The density and mean nearest-neighbour distance of crystals of two elements from calculation

This table covers 6 crystals of two elements. For each of them it gives the density and mean nearest-neighbour distance. The values come from LDA calculations run in the unnamed plane-wave code.

| crystal | structure | density (g/cm³) | mean nearest-neighbour distance (Å) |
|---|---|---|---|
| BaO2 | fluorite | 5.29 | 2.5837 |
| BSb | zinc blende | 6.32 | 2.2444 |
| Al3Ru2 | I4/mmm | 7.15 | 2.5179 |
| MoSb | WC type | 9.56 | 2.6930 |
| NiSn | CsCl type | 9.69 | 2.7032 |
| Cd2Au | I4/mcm | 11.95 | 2.7890 |

Sorted by density, the table starts with BaO2 at 5.29 g/cm³. It ends with Cd2Au at 11.95 g/cm³. In most pairs of crystals, the one with the larger mean nearest-neighbour distance also has the higher density. BaO2 does not fit this pattern when set beside BSb. Its mean nearest-neighbour distance is larger, 2.5837 Å against 2.2444 Å. Its density is lower, 5.29 g/cm³ against 6.32 g/cm³.